**The maximum gap near the Fermi level and distance to the site's neighbours of point defects in crystals that contain zinc**

For each of 10 point defects in crystals that contain zinc, the table gives the maximum gap near the Fermi level and distance to the site's neighbours, computed with PBEsol using the VASP 6.6.1 code.

| crystal | crystal structure | defect | max. gap near the Fermi level (eV) | mean distance to neighbours (Å) |
|---|---|---|---|---|
| Zn2TeS | R3m | Bi-doped, cell of 28 atoms | 0.228 | 2.60 |
| MgZn2CdS4 | R3m | In-doped, cell of 32 atoms | 1.316 | 2.57 |
| ZnGa2S4 | I-4 | Cd-doped, cell of 35 atoms | 2.316 | 2.50 |
| Mg2ZnS3 | P-3m1 | Al-doped, cell of 24 atoms | 1.352 | 2.48 |
| MgZn4S5 | R3m | 20% P | 0.772 | 2.48 |
| Zn2SeS | P-4m2 | Ag-doped, cell of 32 atoms | 1.408 | 2.46 |
| ZnCdSe2 | P3m1 | P-doped, cell of 36 atoms | 0.529 | 2.43 |
| Mg4ZnO5 | R-3m | 20% F | 0.521 | 2.38 |
| Cu2ZnSnS4 | I-4 | Be-doped, cell of 32 atoms | 0.262 | 2.14 |
| Mg2Zn3O5 | Imm2 | Al-doped, cell of 30 atoms | 1.545 | 1.80 |

No crystal in the table has a maximum gap near the Fermi level above that of Cd-doped ZnGa2S4, which comes to 2.316 eV, and none falls below that of Bi-doped Zn2TeS, at 0.228 eV. There is no obvious pattern linking the distance to the site's neighbours to the maximum gap near the Fermi level in this set. Cd-doped ZnGa2S4 (2.50 Å) and MgZn4S5 with 20% P (2.48 Å) are a near match in distance to the site's neighbours. In maximum gap near the Fermi level, however, they stand well apart, at 2.316 eV and 0.772 eV.